# Crystals of space group C2/m: minimum direct gap and formation energy

Quantum ESPRESSO was used to calculate the minimum direct gap and formation energy of 15 crystals of space group C2/m with PBEsol, and the results were entered in the table. The column of mean atomic masses was obtained from the formulas, not from the calculations.

| crystal | minimum direct gap (eV) | formation energy (eV/atom) | mean atomic mass (u) |
|---|---|---|---|
| Sc2AlGaN4 | 1.6 | -1.4028 | 30.33 |
| Sc2GaN3 | 0.7 | -1.4218 | 33.61 |
| Sc4AlInN6 | 1.6 | -1.5304 | 33.81 |
| NbNO | 1.9 | -1.8214 | 40.97 |
| Y3ScGa2N6 | 1.2 | -1.2266 | 44.60 |
| HfSiO4 | 5.0 | -3.1166 | 45.10 |
| Hf2Ge3O10 | 1.6 | -2.1524 | 48.99 |
| Ga2InN3 | 0.4 | -0.0088 | 49.38 |
| Mg3Zn2Se5 | 0.5 | -0.9015 | 59.85 |
| Ba3MoO6 | 2.4 | -2.6311 | 60.39 |
| Hf2N2O | 2.3 | -2.3252 | 80.20 |
| Ba3Ta4Pb3S16 | 1.8 | -1.0724 | 87.32 |
| BaSn2PbS4 | 0.8 | -0.8828 | 88.77 |
| KHgS | 1.1 | -0.6876 | 90.58 |
| InAu7O4 | 0.6 | 0.0343 | 129.80 |

The crystals with the larger minimum direct gap generally had the lower formation energy. Compared with Sc2GaN3, Ba3Ta4Pb3S16 had a larger minimum direct gap, 1.8 eV against 0.7 eV, but a higher formation energy, -1.0724 eV/atom against -1.4218 eV/atom, contrary to the tendency. The tendency did not hold for KHgS and Mg3Zn2Se5 either. Of the two, KHgS had the larger minimum direct gap (1.1 eV, against 0.5 eV for Mg3Zn2Se5), and yet the formation energy of KHgS, -0.6876 eV/atom, was higher than the -0.9015 eV/atom of Mg3Zn2Se5. For the 3 crystals that contain hafnium, the mean minimum direct gap came to 3.0 eV. The remaining crystals averaged 1.2 eV. The minimum direct gap ranged from 0.4 eV for Ga2InN3 to 5.0 eV for HfSiO4.